**Table of density of states near the Fermi level and maximum atomic spin moment for point defects in crystals that contain sulfur**

Here we give the density of states near the Fermi level and maximum atomic spin moment of 13 point defects in crystals that contain sulfur. The values come from PBE+D3(BJ) calculations in VASP.

| crystal | crystal structure | defect | DOS within 0.4 eV of the Fermi level (states/eV per atom) | max. spin moment of an atom (μB) |
|---|---|---|---|---|
| VWS4 | P-6m2 | P-doped, cell of 24 atoms | 0.41 | 0.7 |
| V2SeS3 | P3m1 | Te-doped, cell of 24 atoms | 0.51 | 0.8 |
| TaW2MoS8 | Pmm2 | Fe-doped, cell of 48 atoms | 0.32 | 0.8 |
| ZrVS4 | P-6m2 | Cl-doped, +1% biaxial strain in the (0001) plane, cell of 24 atoms | 0.47 | 0.8 |
| TiVSe2S2 | P3m1 | 12.5% Cl | 0.47 | 0.8 |
| VMoSeS3 | P3m1 | Nb-doped, cell of 24 atoms | 0.28 | 0.8 |
| VMoTe2S2 | P-6m2 | Al-doped, cell of 24 atoms | 0.59 | 0.9 |
| VSnS4 | P2/m | Sb-doped, cell of 24 atoms | 0.49 | 0.9 |
| HfVS4 | P-3m1 | Ta-doped, cell of 24 atoms | 0.45 | 1.1 |
| VWTe2S2 | P-6m2 | Cr-doped, cell of 24 atoms | 0.41 | 1.2 |
| VW2MoS8 | Pmm2 | Fe-doped, cell of 24 atoms | 0.38 | 1.3 |
| V2TeSeS2 | P3m1 | 8.33% In | 0.58 | 1.4 |
| TaWS4 | P-6m2 | Cr-doped, +1% biaxial strain in the (0001) plane, cell of 24 atoms | 0.27 | 1.4 |

For these crystals, the maximum atomic spin moment and the density of states near the Fermi level do not seem to be related. Of the crystals here, 5 contain tungsten. For them the mean density of states near the Fermi level is 0.36 states/eV per atom, against 0.48 states/eV per atom for the others.